# Results: outward shift of the neighbours, defect formation energy and maximum shift of a host atom of point defects in crystals that contain hafnium

For 11 point defects in crystals that contain hafnium, we calculated the outward shift of the neighbours, defect formation energy and maximum shift of a host atom with PET-MAD-S 1.6 in UPET, and the results are collected below.

| crystal | crystal structure | defect | mean outward shift of neighbours (Å) | defect formation energy (eV) | max. shift of a host atom (Å) |
|---|---|---|---|---|---|
| ZrHfC2 | Pmmn | Zr vacancy, cell of 31 atoms | 0.092 | 9.0 | 0.103 |
| Zr2HfCN2 | P3m1 | Hf vacancy, cell of 23 atoms | 0.105 | 5.3 | 0.139 |
| Zr3HfN4 | Imm2 | Zr vacancy (site 1 of 2), cell of 31 atoms | 0.096 | 4.5 | 0.102 |
| ZrHfN2 | P-6m2 | Hf vacancy, cell of 35 atoms | 0.131 | 4.1 | 0.141 |
| HfTi2N3 | P-3m1 | N vacancy (next to 3 Hf and 3 Ti), cell of 23 atoms | 0.014 | 3.1 | 0.044 |
| Hf2TiCN2 | Imm2 | C-on-N antisite (site 2 of 2), cell of 30 atoms | -0.024 | 1.6 | 0.045 |
| HfNb3N4 | Imm2 | Nb-on-Hf antisite, cell of 32 atoms | -0.015 | 1.3 | 0.018 |
| Hf4AlN3 | P6_3/mmc | Hf-on-Al antisite, cell of 48 atoms | 0.038 | 1.2 | 0.094 |
| ZrHfAl4C5 | R3m | C vacancy (site 1 of 5), cell of 32 atoms | 0.100 | 1.2 | 0.108 |
| ZrHf4C5 | R-3m | C vacancy (site 1 of 3), cell of 29 atoms | 0.121 | 1.2 | 0.134 |
| HfTi3N4 | Cmmm | Hf-on-Ti antisite (site 1 of 2), cell of 32 atoms | 0.033 | 0.2 | 0.043 |

The maximum shift of a host atom and the outward shift of the neighbours go roughly together in this table, in that a larger maximum shift of a host atom usually comes with a larger outward shift of the neighbours. One exception is the C-on-N antisite in Hf2TiCN2 against the Hf-on-Ti antisite in HfTi3N4: the C-on-N antisite in Hf2TiCN2 has the larger maximum shift of a host atom (0.045 Å against 0.043 Å), yet its outward shift of the neighbours is smaller, at -0.024 Å compared with 0.033 Å. The outward shift of the neighbours ranges from -0.024 Å for the C-on-N antisite in Hf2TiCN2 up to 0.131 Å for the Hf vacancy in ZrHfN2. The 6 crystals that contain zirconium have a mean outward shift of the neighbours of 0.107 Å, compared with 0.009 Å for the rest. The defects are neutral, and their energies are for atoms exchanged with the pure elements.